## A comparison of effective hole mass and minimum direct gap across crystals of space group C2/m

The following table gives calculated values of effective hole mass and minimum direct gap for 12 crystals of space group C2/m. All values were obtained with PBE in VASP.

```json
[
  {"crystal": "NaScSn2O6", "hole mass (mₑ)": 2.6, "minimum direct gap (eV)": 1.99},
  {"crystal": "HfGe3O8", "hole mass (mₑ)": 1.6, "minimum direct gap (eV)": 1.68},
  {"crystal": "Y6ScGaN8", "hole mass (mₑ)": 0.4, "minimum direct gap (eV)": 0.68},
  {"crystal": "Bi4PBrO4", "hole mass (mₑ)": 0.6, "minimum direct gap (eV)": 0.42},
  {"crystal": "ZrTiZn2O6", "hole mass (mₑ)": 0.9, "minimum direct gap (eV)": 2.50},
  {"crystal": "Sr2InSbN4", "hole mass (mₑ)": 0.8, "minimum direct gap (eV)": 0.61},
  {"crystal": "LiHf2BiO6", "hole mass (mₑ)": 2.1, "minimum direct gap (eV)": 3.25},
  {"crystal": "ZrSiGe4N8", "hole mass (mₑ)": 0.4, "minimum direct gap (eV)": 0.75},
  {"crystal": "Sc2Al2GaN5", "hole mass (mₑ)": 0.5, "minimum direct gap (eV)": 1.58},
  {"crystal": "Cd2P2O7", "hole mass (mₑ)": 1.6, "minimum direct gap (eV)": 3.35},
  {"crystal": "Mg6ZnCdO8", "hole mass (mₑ)": 1.1, "minimum direct gap (eV)": 2.61},
  {"crystal": "Sr4NbBiO8", "hole mass (mₑ)": 0.3, "minimum direct gap (eV)": 1.18}
]
```

The effective hole mass and the minimum direct gap rise together in most cases, though not in every pair of crystals. Bi4PBrO4 departs from this trend. Its effective hole mass is larger than that of Sr4NbBiO8 (0.6 mₑ against 0.3 mₑ), yet its minimum direct gap is smaller (0.42 eV against 1.18 eV).

Separating out the 4 crystals that contain nitrogen gives a mean minimum direct gap of 0.91 eV for this group and 2.12 eV for the others. Within this set, the largest minimum direct gap belongs to Cd2P2O7 (3.35 eV), while the smallest minimum direct gap is found for Bi4PBrO4 (0.42 eV).

Calculations such as these do not indicate whether all of the crystals can be made. Certain of them exist solely on paper.